In this example we look at 16 crystals that contain potassium. For each of them the table gives the band gap and mean nearest-neighbour distance, all calculated with PBE using GPAW. With PBE, the calculated band gaps are usually somewhat below the measured ones.

| crystal | structure | band gap (eV) | mean nearest-neighbour distance (Å) |
|---|---|---|---|
| KNa3H4 | Pm-3m | 2.955 | 2.547 |
| KLiBr2 | P4/mmm | 2.998 | 3.270 |
| RbK3Te4Se | Ima2 | 0.950 | 3.083 |
| RbK2BiCl6 | Fm-3m | 3.856 | 3.028 |
| KSnAsCl2 | P-6m2 | 0.000 | 2.792 |
| K5LiSe3 | P-62m | 1.399 | 2.948 |
| KNa2AuO2 | Pnnm | 2.018 | 2.258 |
| KMgAs | P4/nmm | 1.147 | 2.986 |
| K4BeP2 | R-3m | 1.139 | 2.750 |
| KAg2SbS4 | I-42m | 0.527 | 2.538 |
| K2AlAuI6 | P4/mmm | 0.000 | 3.048 |
| KTl2Bi | Heusler | 0.000 | 3.530 |
| K2Se5 | P2_12_12_1 | 0.998 | 2.664 |
| K2NiF4 | I4/mmm | 1.705 | 2.213 |
| K2PdF4 | I4/mmm | 0.000 | 2.271 |
| KSbP2 | Fd-3m | 0.000 | 3.052 |

For these crystals, the mean nearest-neighbour distance varies without any clear link to the band gap. KNa3H4 and KLiBr2 are close in band gap, at 2.955 eV and 2.998 eV, but they differ clearly in mean nearest-neighbour distance, which is 2.547 Å for KNa3H4 and 3.270 Å for KLiBr2.